Here are 19 films that contain barium with their density of states near the Fermi level, work function, band gap and surface energy. None of these numbers were measured. They come from PBEsol calculations run in VASP 6.6.1.

| crystal | crystal structure | film | DOS within 0.2 eV of the Fermi level (states/eV per atom) | work function (eV) | band gap (eV) | surface energy (J/m²) |
|---|---|---|---|---|---|---|
| BaInCuH6(110) | F-43m | 8.1 Å | 0.19 | 3.805 | 0.00 | 0.696 |
| BaMgSi(100) | P4/nmm | 11.5 Å | 0.33 | 3.002 | 0.00 | 0.884 |
| Ba2TiMnSe6(10-10) | P-3m1 | 18.0 Å | 0.33 | 4.070 | 0.00 | 0.265 |
| Ba2CuO3(010) | Immm | 6.2 Å | 0.34 | 3.046 | 0.00 | 0.881 |
| BaZn2Sn2(100) | P4/nmm | 4.7 Å | 0.39 | 3.456 | 0.00 | 0.706 |
| BaHgPb(001) | C2/m | 18.3 Å | 0.40 | 2.846 | 0.00 | 0.481 |
| BaMg2Pb2(100) | P4/nmm | 4.9 Å | 0.46 | 3.324 | 0.00 | 0.620 |
| BaIn2SiGe(100) | I4mm | 9.2 Å | 0.50 | 3.704 | 0.00 | 0.559 |
| Ba2BiSb2(001) | Immm | 10.0 Å | 0.51 | 1.509 | 0.00 | 0.710 |
| Ba2P(10-11) | R-3m | 15.6 Å | 0.58 | 2.009 | 0.00 | 0.390 |
| Ba2RuO4(001) | I4/mmm | 13.3 Å | 0.58 | 2.066 | 0.00 | 0.450 |
| BaNi2As2(100) | I4/mmm | 12.2 Å | 0.67 | 3.686 | 0.00 | 0.831 |
| BaIn4(100) | I4/mmm | 7.4 Å | 0.73 | 3.854 | 0.00 | 0.610 |
| BaSrCuO3(010) | Imm2 | 4.0 Å | 0.75 | 3.201 | 0.00 | 0.802 |
| BaPdAs(11-20) | P-6m2 | 8.6 Å | 0.78 | 3.337 | 0.00 | 0.893 |
| BaHg(110) | CsCl type | 14.4 Å | 0.80 | 2.567 | 0.00 | 0.497 |
| Ba3NaN(11-20) | P6_3/mmc | 12.5 Å | 0.82 | 2.569 | 0.00 | 0.279 |
| BaSn(001) | Cmcm | 9.5 Å | 0.92 | 3.001 | 0.00 | 0.601 |
| BaLu2Zr(11-20) | P-6m2 | 5.2 Å | 1.36 | 2.599 | 0.00 | 0.805 |

The work function and the surface energy vary here without a clear connection. By work function, BaHg(110) and BaLu2Zr(11-20) are almost twins, at 2.567 eV and 2.599 eV. By surface energy they are not. It is 0.497 J/m² for BaHg(110) and 0.805 J/m² for BaLu2Zr(11-20).